This table gives the density of states near the Fermi level and maximum shift of a host atom for 20 point defects in crystals that contain bismuth. The values come from calculations with PBE, done in VASP.

| crystal | crystal structure | defect | DOS within 0.4 eV of the Fermi level (states/eV per atom) | max. shift of a host atom (Å) |
|---|---|---|---|---|
| Pd2BiSb | P-6m2 | Sb-on-Pd antisite, cell of 32 atoms | 0.481 | 0.200 |
| Au2Bi | cubic Laves | Au-on-Bi antisite, cell of 24 atoms | 0.308 | 0.124 |
| La5Bi3 | P6_3/mcm | La interstitial, cell of 33 atoms | 1.055 | 2.706 |
| Mg14AlBi | P-6m2 | Mg vacancy (next to 1 Al, 1 Bi and 10 Mg), cell of 31 atoms | 0.449 | 0.159 |
| BaHfBiSb | R3m | Sb vacancy, cell of 27 atoms | 0.406 | 0.389 |
| LuScBiSb | R3m | Lu vacancy, cell of 27 atoms | 0.315 | 0.105 |
| Lu2AgIrBi2 | R3m | Lu-on-Ir antisite, cell of 24 atoms | 0.390 | 0.350 |
| BiSb3Te6 | Cm | Sb vacancy (site 2 of 3), cell of 29 atoms | 0.241 | 0.593 |
| Ga2InBi3 | P3m1 | Bi-on-Ga antisite (site 2 of 2), cell of 24 atoms | 0.224 | 0.300 |
| Mg14SiBi | Amm2 | Mg vacancy (site 1 of 7), cell of 31 atoms | 0.459 | 0.074 |
| GaBi | zinc blende | Bi-on-Ga antisite, cell of 32 atoms | 0.190 | 0.277 |
| TlBi2 | P6/mmm | Bi-on-Tl antisite, cell of 36 atoms | 0.494 | 0.030 |
| Al4Bi2SbP | P3m1 | Sb vacancy, cell of 31 atoms | 0.240 | 2.800 |
| ZnSnBi2 | R3m | Sn vacancy, cell of 27 atoms | 0.375 | 1.236 |
| LaLuPt2Bi2 | R3m | Pt vacancy (next to 4 Bi, 1 La and 3 Lu), cell of 23 atoms | 0.139 | 0.130 |
| InNi3Bi | P-6m2 | In vacancy, cell of 29 atoms | 0.785 | 0.248 |
| RbTl2Bi | I4/mmm | Rb vacancy, −0.8% biaxial strain in the (001) plane, cell of 31 atoms | 0.267 | 0.318 |
| MgSnBi2 | R3m | Cu interstitial, cell of 29 atoms | 0.239 | 0.142 |
| YRuBi | half-Heusler | Bi-on-Ru antisite, cell of 24 atoms | 0.881 | 0.401 |
| PdPtBiSb | P3m1 | Sb vacancy, cell of 35 atoms | 0.515 | 0.277 |

The data give no clear trend between the maximum shift of a host atom and the density of states near the Fermi level. Of all crystals in the table, the La interstitial in La5Bi3 has the highest density of states near the Fermi level, at 1.055 states/eV per atom. The lowest density of states near the Fermi level belongs to the Pt vacancy in LaLuPt2Bi2, at 0.139 states/eV per atom.